## Volume per atom and maximum zone-centre phonon frequency without LO shift across a set of crystals that contain vanadium

This update covers 12 crystals that contain vanadium, with the volume per atom and maximum zone-centre phonon frequency without LO shift of each calculated with PBEsol in the unnamed plane-wave code.

```
crystal	volume per atom (Å³)	max. phonon at Γ, no LO shift (cm⁻¹)
V7Mn (I4/mmm)	12.50	300.1
Na3VO4 (I-42m)	14.80	822.2
V2MoO8 (Cmm2)	12.93	969.9
Mg2VGaP4 (I-4)	21.79	420.3
TaVS5 (P-1)	18.28	443.5
TaV2MoGe2 (P4mm)	14.60	322.7
VZn2N3 (Cmc2_1)	11.33	820.5
VRuSi4 (P4/mmm)	14.42	424.0
ThVB4 (Cmmm)	10.70	908.3
VCu (CsCl type)	12.45	192.2
TaVGe (I4/mmm)	15.85	274.5
NbVB (P3m1)	12.78	636.5
```

As far as this table goes, the maximum zone-centre phonon frequency without LO shift and the volume per atom look unrelated.